Minimum optical phonon frequency, Young's modulus, formation energy and transverse speed of sound calculated for crystals that contain antimony

The following table reports calculated minimum optical phonon frequency, Young's modulus, formation energy and transverse speed of sound for 13 crystals that contain antimony, obtained with PBEsol in VASP.

```
crystal       structure  min. optical phonon at Γ (cm⁻¹)  Young's modulus (GPa)  formation energy (eV/atom)  transverse speed of sound (km/s)
Ru3Sb              Pmmn                            87.47                    211                       0.157                             2.545
B3SbAsP              Cm                           145.33                    276                       0.026                             4.836
InNi2Sb         Heusler                            74.81                     26                       0.013                             0.972
Ga5InSb6           P3m1                            24.29                     70                      −0.099                             2.225
AlGa3Sb4            R3m                            38.16                     77                      −0.118                             2.423
GaHgSbTe            R3m                            26.87                     55                      −0.128                             1.750
Ga5Sb4As             Cm                            47.96                     81                      −0.146                             2.421
Ga4Sb2AsP          P3m1                            33.45                     86                      −0.168                             2.557
Na3SbTe4          I-43m                            23.31                     15                      −0.481                             1.091
CsMgSb           P4/nmm                            52.22                     31                      −0.604                             1.694
Ca2AgSb         Heusler                            64.26                     69                      −0.692                             2.352
CaAuSb     half-Heusler                           105.21                     82                      −0.829                             1.997
MgSb2O6         P-42_1m                            98.74                    204                      −1.749                             3.706
```

With a transverse speed of sound of 4.836 km/s, B3SbAsP stands at the upper end of the range, while InNi2Sb, at 0.972 km/s, marks the lower end. In general, the Young's modulus increases with the transverse speed of sound, so that a higher transverse speed of sound mostly goes along with a higher Young's modulus. For AlGa3Sb4 and CaAuSb the trend is reversed: AlGa3Sb4 has the higher transverse speed of sound of the two (2.423 km/s against 1.997 km/s), while its Young's modulus is lower (77 GPa against 82 GPa). Ru3Sb and Ga4Sb2AsP have nearly the same transverse speed of sound (2.545 km/s and 2.557 km/s) but clearly different values of the Young's modulus (211 GPa and 86 GPa).